## Point defects in crystals that contain tellurium and their distance to the site's neighbours and change in volume per atom

Here we collect 19 point defects in crystals that contain tellurium. For each one the table gives the distance to the site's neighbours and change in volume per atom, calculated with PBEsol using the unnamed code.

| crystal | crystal structure | defect | mean distance to neighbours (Å) | change in volume (%) |
|---|---|---|---|---|
| PdTe | NiAs type | 12.5% Bi | 3.07 | 7.587 |
| ScTe | NiAs type | 25% S, +1% biaxial strain in the (0001) plane | 2.76 | -3.959 |
| ZrInAgTe3 | P-1 | P-doped, cell of 36 atoms | 2.54 | -1.755 |
| MgHg3Te4 | I-42m | Ga-doped, cell of 32 atoms | 2.69 | -0.123 |
| AgInTe2 | I-42d | Cd-doped, cell of 32 atoms | 2.80 | -0.566 |
| Zn3CdHg4Te8 | R3m | Sb-doped, cell of 48 atoms | 2.94 | -0.218 |
| CdHg3Te4 | Pmm2 | 8.33% Ga | 2.69 | -0.103 |
| ZnCdHg2Te4 | I-4 | In-doped, cell of 32 atoms | 2.85 | 1.143 |
| Zn4Hg2Te3Se3 | P3m1 | Sb-doped, cell of 36 atoms | 2.58 | -0.545 |
| Cd4TeSe2S | Pm | P-doped, cell of 32 atoms | 2.49 | -2.174 |
| ZnTe | wurtzite | 12.5% Fe | 2.58 | -0.555 |
| GeSn4Te4Se | Cm | 8.33% Li | 2.97 | -2.233 |
| Ni3TeO6 | R3 | Nb-doped, cell of 40 atoms | 2.01 | -0.959 |
| ZnCu2SiTe4 | I-42m | Fe-doped, cell of 32 atoms | 2.52 | -0.523 |
| BeTe | zinc blende | Br-doped, cell of 54 atoms | 2.50 | -0.418 |
| Zr5Te4 | I4/m | 4% Ta | 3.08 | -0.550 |
| MgCdHgTe3 | P3m1 | Cl-doped, cell of 48 atoms | 2.98 | -1.006 |
| BaTe | CsCl type | As-doped, cell of 32 atoms | 3.51 | -0.992 |
| Cd3TeSe2 | P3m1 | 25% P | 2.55 | -2.539 |

In this table there is no clear relation between distance to the site's neighbours and change in volume per atom. Compare PdTe with 12.5% Bi and Zr5Te4 with 4% Ta. Their distance to the site's neighbours is close (3.07 Å versus 3.08 Å), while their change in volume per atom is not (7.587 % versus -0.550 %).